What follows is a table of 12 phosphorus-doped crystals. The distance to the site's neighbours and substitution energy in it were calculated at the PBEsol level with GPAW 26.7.0.

```
crystal    crystal structure                            defect  mean distance to neighbours (Å)  substitution energy (eV)
Na14Mn2O9                P-3         P-doped, cell of 25 atoms                           2.6980                      3.93
NbSeS                      –  P-doped, sheet, cell of 36 atoms                           2.4625                      1.68
Si3Ge2Sn                P3m1         P-doped, cell of 36 atoms                           2.4490                      0.50
SiGe3                 P6_3mc         P-doped, cell of 32 atoms                           2.4341                      0.34
SiGe9                  I-4m2         P-doped, cell of 30 atoms                           2.4205                      0.54
Cu3Se2                  Cmm2         P-doped, cell of 30 atoms                           2.4031                      0.30
MoS2                       –  P-doped, sheet, cell of 36 atoms                           2.3790                      2.09
SiGe                    C2/m         P-doped, cell of 32 atoms                           2.3634                      0.35
Si3Ge                  P-6m2         P-doped, cell of 32 atoms                           2.3590                      0.12
Si4Ge5Sn                Imm2         P-doped, cell of 30 atoms                           2.3545                      0.43
Sr3Ge2As4             P2_1/c         P-doped, cell of 36 atoms                           2.3266                     -0.04
Hf2Si3C5                P3m1         P-doped, cell of 30 atoms                           2.2685                     -0.07
```

As a rough rule, crystals with a higher substitution energy here also tend to have a larger distance to the site's neighbours, though not in every case. For P-doped MoS2 and P-doped Si3Ge2Sn, the substitution energy is 2.09 eV and 0.50 eV, and the distance to the site's neighbours is 2.3790 Å and 2.4490 Å. Here the crystal with the higher substitution energy has the smaller distance to the site's neighbours, against the tendency. Likewise, P-doped Si4Ge5Sn does not follow the pattern when compared with P-doped Cu3Se2. Its substitution energy is higher, at 0.43 eV against 0.30 eV, while its distance to the site's neighbours, at 2.3545 Å, is smaller than that of P-doped Cu3Se2, which is 2.4031 Å. The mean substitution energy is 0.32 eV for the 7 crystals that contain silicon and 1.59 eV for all the others.

The defects are neutral, and their energies are for atoms exchanged with the pure elements.